## Log entry, crystals that contain aluminium: band gaps

Below are calculated band gaps for 6 crystals that contain aluminium. The method throughout is vdW-DF, and the code is SIESTA 5.4.2. Before these calculations, all structures had been relaxed with rev-vdW-DF2. We list the mean atomic mass for reference only, since it comes from the formula and not from the calculations.

\begin{tabular}{lrrr}
\hline
crystal & structure & mean atomic mass (u) & band gap (eV) \\
\hline
AlB3N4 & Pmm2 & 14.43 & 2.5 \\
AlB2N3 & Cmcm & 15.10 & 3.1 \\
Sc3AlB2N6 & Amm2 & 22.29 & 0.5 \\
AlGa3B2N6 & Amm2 & 28.48 & 2.4 \\
AlB2As3N6 & Amm2 & 29.78 & 0.0 \\
AlIn3B2N6 & Amm2 & 39.76 & 0.2 \\
\hline
\end{tabular}

No crystal in the table has a band gap above that of AlB2N3 (3.1 eV) or below that of AlB2As3N6 (0.0 eV). There is a rough trend in the table: a larger band gap mostly comes with a lower mean atomic mass. For AlB2N3 and AlB3N4 the rule breaks down. The band gap is 3.1 eV for AlB2N3 and 2.5 eV for AlB3N4, while the mean atomic mass is 15.10 u for AlB2N3 and 14.43 u for AlB3N4, so the mean atomic mass of AlB2N3 is higher.